**Crystals that contain boron: bulk modulus, Young's modulus and formation energy**

For 11 crystals that contain boron, we calculated the bulk modulus, Young's modulus and formation energy with HSE06 in the unnamed code, and the results are listed in the table.

| crystal | bulk modulus (GPa) | Young's modulus (GPa) | formation energy (eV/atom) |
|---|---|---|---|
| GaB2SbAs2 (P3m1) | 99.1 | 182.8 | 0.0521 |
| TaNb3B4 (Pm-3m) | 256.5 | 402.5 | −0.7480 |
| NiB (Cmcm) | 280.9 | 322.4 | −0.2385 |
| TaVB4 (Pmma) | 315.6 | 581.0 | −0.7341 |
| In3BN4 (P-43m) | 182.7 | 229.2 | 0.0889 |
| Ta3NbB4 (Pm-3m) | 265.2 | 410.7 | −0.7671 |
| WB (I4_1/amd) | 372.5 | 575.8 | −0.3893 |
| VWB4 (Pmma) | 332.4 | 494.1 | −0.4143 |
| AlB2SbAsP (Cm) | 105.3 | 187.9 | −0.0130 |
| Al2B4Sb2AsP3 (Cm) | 108.8 | 194.6 | −0.0653 |
| Al2B4Sb2As3P (Cm) | 102.7 | 184.4 | −0.0111 |

The Young's modulus runs from 182.8 GPa for GaB2SbAs2 up to 581.0 GPa for TaVB4. In most cases, going to a crystal with a higher bulk modulus also brings a higher Young's modulus.

NiB and TaNb3B4 run against this: NiB has the higher bulk modulus (280.9 GPa against 256.5 GPa), yet its Young's modulus is lower (322.4 GPa against 402.5 GPa). If we split the table, the 4 crystals that contain antimony average 187.4 GPa in Young's modulus, and the rest average 430.8 GPa.